**Notes on work function, surface energy and density of states near the Fermi level of films with (100) faces**

This table holds the work function, surface energy and density of states near the Fermi level of 12 films with (100) faces, calculated with PBE in SIESTA 5.4.2.

| crystal | crystal structure | film | work function (eV) | surface energy (J/m²) | DOS within 0.2 eV of the Fermi level (states/eV per atom) |
|---|---|---|---|---|---|
| TiCu(100) | P4/nmm | 6.2 Å | 3.029 | 2.28 | 1.1 |
| SrPd2As2(100) | I4/mmm | 4.4 Å | 3.726 | 0.75 | 0.5 |
| LaNiIrAs2(100) | P4/nmm | 6.5 Å | 3.695 | 1.16 | 0.7 |
| Ti2AlAs(100) | Imm2 | 6.9 Å | 3.010 | 1.49 | 1.0 |
| WMo(100) | Cmmm | 9.5 Å | 3.354 | 3.77 | 1.0 |
| Mg4ZnPd(100) | C2/m | 5.1 Å | 2.787 | 0.87 | 0.5 |
| NbAl2Ni(100) | I-4m2 | 7.6 Å | 3.708 | 1.94 | 0.9 |
| TaWMo(100) | Fmm2 | 6.3 Å | 3.334 | 3.73 | 1.4 |
| MoSO(100) | Cmmm | 13.8 Å | 4.868 | 0.50 | 0.6 |
| TiNbO4(100) | Cmmm | 10.0 Å | 4.676 | 0.85 | 0.4 |
| In4NiAg(100) | I422 | 10.2 Å | 3.652 | 0.56 | 0.5 |
| Ti2N(100) | rutile | 9.9 Å | 2.486 | 2.94 | 1.1 |

Sorting by density of states near the Fermi level roughly sorts by surface energy too, since higher densities of states near the Fermi level tend to come with higher surface energies. One pair that does not fit is MoSO(100) (density of states near the Fermi level 0.6 states/eV per atom, surface energy 0.50 J/m²) and TiNbO4(100) (density of states near the Fermi level 0.4 states/eV per atom, surface energy 0.85 J/m²). The density of states near the Fermi level of MoSO(100) is higher, and still its surface energy is lower. The surface energy ranges from 0.50 J/m² for MoSO(100) to 3.77 J/m² for WMo(100).